The table below lists the elastic constant C13 and Poisson's ratio of 9 crystals of four elements, all calculated with MACE-MPA-0 in MACE.

| crystal | C13 (GPa) | Poisson's ratio |
|---|---|---|
| ZrHf4C4O (R3m) | 143.01 | 0.2425 |
| ZrCoSi2Ge2 (R3m) | 85.31 | 0.2898 |
| Al3Ga4As6P (I-4m2) | 59.43 | 0.2921 |
| Ga2InSbAs2 (P3m1) | 28.47 | 0.3090 |
| BaSrIrO4 (I4mm) | 75.24 | 0.3179 |
| NbVPC (R3m) | 137.05 | 0.3187 |
| Mg2ZnHgS4 (I-42m) | 49.50 | 0.3380 |
| TaNbAl2O8 (I-4m2) | 138.16 | 0.3689 |
| LaInRh2Sn (I4mm) | 68.97 | 0.4070 |

Between ZrHf4C4O, at 0.2425, and LaInRh2Sn, at 0.4070, lie the Poisson's ratios of all the other crystals. In these crystals, the Poisson's ratio does not follow the elastic constant C13 in any clear way.